Calculated bulk modulus and elastic constant C11 for crystals that contain silicon

The table lists bulk modulus and elastic constant C11 for 16 crystals that contain silicon. All values were calculated with SevenNet-l3i5 in SevenNet.

| crystal | structure | bulk modulus (GPa) | C11 (GPa) |
|---|---|---|---|
| ScTaSi2O8 | I-4m2 | 229.9 | 402.19 |
| SiC | R3m | 204.9 | 386.20 |
| VGaSi2O8 | I-4m2 | 218.3 | 370.43 |
| MoSiGe | I4mm | 201.4 | 276.76 |
| ZnCoRuSi | F-43m | 211.3 | 262.61 |
| FeNi3Si4 | R3 | 210.5 | 249.63 |
| NaLaSi2O6 | P4/mmm | 171.9 | 226.14 |
| CoSi2 | fluorite | 181.9 | 202.64 |
| CoIrSi4 | R-3m | 160.1 | 176.68 |
| Si11Ge3 | R3m | 86.4 | 150.55 |
| CoPtSi2Ge2 | R-3m | 119.1 | 150.47 |
| Si8Ge3Sn | P3m1 | 74.5 | 129.99 |
| Sr2CdSi2O7 | P-42_1m | 72.2 | 121.41 |
| SnSiO4 | F-43m | 98.3 | 112.89 |
| Si2Ge3Sn | I-4m2 | 67.4 | 110.45 |
| SiSn | NiAs type | 50.2 | 51.15 |

As a rule, the elastic constant C11 is higher in crystals whose bulk modulus is higher. Compare ZnCoRuSi with SiC. The bulk modulus is 211.3 GPa for ZnCoRuSi and 204.9 GPa for SiC, so it is higher for ZnCoRuSi. The elastic constant C11 is 262.61 GPa for ZnCoRuSi and 386.20 GPa for SiC, which is lower for ZnCoRuSi. The highest bulk modulus in the table is that of ScTaSi2O8, 229.9 GPa. The lowest is that of SiSn, 50.2 GPa.